### Electron affinity, ionisation energy and minimum direct gap for a set of films that contain cadmium

For 6 films that contain cadmium, the electron affinity, ionisation energy and minimum direct gap were calculated in SIESTA at the PBE level and are listed below. Before these calculations, all structures were relaxed using LDA.

| crystal | crystal structure | film | electron affinity (eV) | ionisation energy (eV) | minimum direct gap (eV) |
|---|---|---|---|---|---|
| MgCdTe2(11-20) | P3m1 | 6.8 Å | 3.0 | 5.6 | 2.510 |
| Zn2CdHg2Te5(010) | Cm | 4.4 Å | 2.8 | 5.1 | 2.238 |
| CdSnO3(0001) | R-3 | 4.9 Å | 3.7 | 5.9 | 2.164 |
| ZnCdSe2(11-20) | P3m1 | 8.1 Å | 3.7 | 5.9 | 2.145 |
| ScInCdO4(11-20) | R3m | 8.5 Å | 3.5 | 5.2 | 1.730 |
| CdO(10-10) | wurtzite | 9.3 Å | 5.1 | 5.5 | 0.429 |

Of all entries, CdO(10-10) has the largest electron affinity at 5.1 eV, while Zn2CdHg2Te5(010) has the smallest at 2.8 eV. Minimum direct gap and electron affinity tend to move in opposite directions here, with some exceptions. One exception: CdSnO3(0001) has the larger minimum direct gap (2.164 eV against 1.730 eV for ScInCdO4(11-20)), yet its electron affinity (3.7 eV) is larger than that of ScInCdO4(11-20) (3.5 eV). Averaged over the 3 crystals that contain oxygen, the electron affinity is 4.1 eV, against 3.2 eV for the rest.